Calculations with PBEsol in the unnamed code were carried out for 8 crystals of space group I4/mmm that contain boron. The table gives the resulting lattice parameter a, basal-plane product of resistivity and mean free path and density.

<table>
<tr><th>crystal</th><th>a (Å)</th><th>basal-plane product of resistivity and mean free path (×10⁻¹⁶ Ω m²)</th><th>density (g/cm³)</th></tr>
<tr><td>Ag2BC2</td><td>3.078</td><td>8.34</td><td>6.83</td></tr>
<tr><td>YNi2B2C</td><td>3.502</td><td>9.32</td><td>6.29</td></tr>
<tr><td>LuNi2B2C</td><td>3.428</td><td>9.66</td><td>8.80</td></tr>
<tr><td>YB2</td><td>3.682</td><td>12.17</td><td>4.08</td></tr>
<tr><td>Li2YB2C</td><td>3.525</td><td>12.99</td><td>3.01</td></tr>
<tr><td>LaPt2B2C</td><td>3.853</td><td>13.52</td><td>11.78</td></tr>
<tr><td>LaCo2B2</td><td>3.558</td><td>15.97</td><td>7.21</td></tr>
<tr><td>LaAu2B2</td><td>4.067</td><td>16.54</td><td>11.86</td></tr>
</table>

In general, the basal-plane product of resistivity and mean free path is larger where the lattice parameter a is larger, with some exceptions. One departure from the trend concerns YNi2B2C and LuNi2B2C. With a lattice parameter a of 3.502 Å, YNi2B2C lies above LuNi2B2C at 3.428 Å, but its basal-plane product of resistivity and mean free path, 9.32 ×10⁻¹⁶ Ω m², is smaller than that of LuNi2B2C, 9.66 ×10⁻¹⁶ Ω m². Among the crystals in the table, 3 contain lanthanum. Their mean basal-plane product of resistivity and mean free path is 15.34 ×10⁻¹⁶ Ω m², while that of the rest is 10.50 ×10⁻¹⁶ Ω m².